Computed distance to the site's neighbours, density of states near the Fermi level, change in volume per atom and substitution energy for fluorine-doped crystals

The following table gives calculated values for 8 fluorine-doped crystals. The distance to the site's neighbours, density of states near the Fermi level, change in volume per atom and substitution energy were computed with PBE, and all runs were performed with VASP.

```
crystal,crystal structure,defect,mean distance to neighbours (Å),DOS within 0.4 eV of the Fermi level (states/eV per atom),change in volume (%),substitution energy (eV)
Zr6CN3,R3,"F-doped, cell of 30 atoms",2.41,0.53,0.9,-0.36
TiNbIr2O8,Cmmm,"F-doped, cell of 24 atoms",2.13,0.30,1.1,-0.30
Zr2NbN3,P-3m1,"F-doped, cell of 24 atoms",2.46,0.37,1.6,0.46
RhO2,P4_2/mnm,"F-doped, cell of 24 atoms",2.09,0.59,1.1,-0.64
ZrNbO4,P-4m2,"F-doped, cell of 24 atoms",2.09,0.47,2.8,0.86
W3MoN4,P-6m2,"F-doped, cell of 24 atoms",2.39,0.46,2.4,0.95
CuBiTeO,P4/nmm,"F-doped, cell of 32 atoms",2.53,0.16,0.6,-0.16
Ta2AlMoN2,P4mm,"F-doped, cell of 24 atoms",2.39,0.48,1.5,0.50
```

Crystals with a larger change in volume per atom tend to have a higher substitution energy as well, although the relation is not strict. The comparison of F-doped RhO2 with F-doped CuBiTeO runs against this tendency. Although the change in volume per atom of F-doped RhO2 is larger, at 1.1 % compared with 0.6 %, its substitution energy of -0.64 eV is lower than the -0.16 eV of F-doped CuBiTeO. Among all entries, the change in volume per atom is largest for F-doped ZrNbO4, with 2.8 %, and smallest for F-doped CuBiTeO, with 0.6 %. The energies listed are for neutral defects, the atoms being exchanged with the pure elements.